# Work function, maximum atomic spin moment and density of states near the Fermi level in films that contain strontium

For 6 films that contain strontium, we calculated the work function, maximum atomic spin moment and density of states near the Fermi level with LDA, using SIESTA. The results are collected in the table that follows. The atomic positions and cell shapes come from an earlier relaxation with PBEsol, a different method from the one used for the values themselves.

| crystal | crystal structure | film | work function (eV) | max. spin moment of an atom (μB) | DOS within 0.2 eV of the Fermi level (states/eV per atom) |
|---|---|---|---|---|---|
| Sr2VO4(001) | – | 13 Å, Sr at the surface | 1.6 | 0.6 | 0.4 |
| SrVPbO4(001) | – | 13 Å, Pb at the surface | 2.9 | 0.7 | 0.4 |
| SrCaVO4(001) | – | 13 Å, Ca at the surface | 2.5 | 0.6 | 0.4 |
| BaSrVO4(001) | – | 13 Å, Ba at the surface | 0.8 | 0.7 | 0.3 |
| Sr2CoCu2S2O2(100) | I4/mmm | 7.6 Å | 4.1 | 2.2 | 0.4 |
| SrNiO2(001) | Cmcm | 5.6 Å | 3.2 | 0.7 | 0.8 |

No crystal here exceeds Sr2CoCu2S2O2(100) in work function, which reaches 4.1 eV, and none falls below BaSrVO4(001), at 0.8 eV. There is a general tendency in the table for a larger work function to go along with a higher density of states near the Fermi level. Compare Sr2CoCu2S2O2(100) and SrNiO2(001): the work function is larger for Sr2CoCu2S2O2(100) (4.1 eV, against 3.2 eV), while the density of states near the Fermi level is lower (0.4 states/eV per atom, against 0.8 states/eV per atom).